**Crystals that contain tin: volume per atom, band gap and density**

The volume per atom, band gap and density given here for 15 crystals that contain tin are computed values. They come from r2SCAN+rVV10 calculations carried out with the unnamed code. The mean atomic mass is not a calculated result. It follows directly from the chemical formula.

```
crystal,structure,mean atomic mass (u),volume per atom (Å³),band gap (eV),density (g/cm³)
GeSn2C5,P3m1,46.26,12.647,0.0,6.1
Ge3SnO8,Pmmm,38.72,9.958,2.0,6.5
ZnSn3O4,I4mm,60.69,16.629,1.5,6.1
SnSbBr,P3m1,106.79,32.224,0.0,5.5
SnPbF4,P4/nmm,66.98,15.623,3.6,7.1
Si2GeSn,P31m,61.88,23.874,0.4,4.3
Nb3SnPb2O9,P-3m1,63.72,13.218,0.0,8.0
Pd3Sn,I4/mmm,109.49,15.792,0.0,11.5
CoCuAgSn,Pmmm,87.26,14.558,0.0,10.0
PtSnSb,Pmn2_1,145.18,23.247,0.0,10.4
HgSnPb4Se6,P-3m1,135.16,27.531,0.4,8.2
In2CdSnO6,P-6m2,55.68,13.598,0.0,6.8
MnSnO3,R-3,44.33,11.916,0.6,6.2
SnAsBr,P3m1,91.18,28.444,0.5,5.3
GeSnSe2,Pmc2_1,87.32,25.415,1.0,5.7
```

There is a tendency for volume per atom and mean atomic mass to move in the same direction. Crystals with a larger volume per atom mostly show a higher mean atomic mass. The trend does not hold for SnAsBr and PtSnSb. SnAsBr has a larger volume per atom than PtSnSb (28.444 Å³ and 23.247 Å³). Its mean atomic mass of 91.18 u is still lower than the 145.18 u of PtSnSb. ZnSn3O4 and CoCuAgSn form another exception. The volume per atom of ZnSn3O4 (16.629 Å³) is larger than that of CoCuAgSn (14.558 Å³). The mean atomic mass of ZnSn3O4 (60.69 u) is, however, lower than that of CoCuAgSn (87.26 u). Of all crystals listed, SnSbBr has the largest volume per atom (32.224 Å³). Ge3SnO8 has the smallest volume per atom (9.958 Å³). Splitting the table helps here. The 5 crystals that contain oxygen average 13.064 Å³ in volume per atom, and the rest average 21.935 Å³.